**Results for films that contain chlorine: electron affinity, ionisation energy and minimum direct gap**

For 6 films that contain chlorine, the electron affinity, ionisation energy and minimum direct gap were calculated with HSEsol in VASP 6.6.1. The results are given in the following table. The geometries were taken from an earlier relaxation with PBE.

| crystal | crystal structure | film | electron affinity (eV) | ionisation energy (eV) | minimum direct gap (eV) |
|---|---|---|---|---|---|
| Rb2TiCl6(111) | Fm-3m | 11.8 Å | 4.177 | 7.714 | 3.6 |
| CuCl(10-10) | wurtzite | 13.2 Å | 4.054 | 6.687 | 2.6 |
| CuAgCl2(11-20) | P3m1 | 7.9 Å | 3.820 | 6.685 | 2.9 |
| BaCl2(110) | fluorite | 15.5 Å | 1.197 | 7.157 | 6.0 |
| CuBiSCl2(100) | Cmcm | 8.0 Å | 4.390 | 6.361 | 2.0 |
| Na4MgTe2Cl2(100) | I4/mmm | 11.8 Å | 2.710 | 4.838 | 2.6 |

At 6.0 eV, the minimum direct gap of BaCl2(110) is the largest in this set. That of CuBiSCl2(100), at 2.0 eV, is the smallest. In general, crystals with a larger minimum direct gap also have a higher ionisation energy, although the relation is not strict.

One exception is CuAgCl2(11-20), compared with CuCl(10-10). Although the minimum direct gap of CuAgCl2(11-20) is larger (2.9 eV against 2.6 eV), its ionisation energy (6.685 eV) is lower than that of CuCl(10-10) (6.687 eV). Averaged over the 3 crystals that contain copper, the minimum direct gap is 2.5 eV. For the others, the average is 4.1 eV.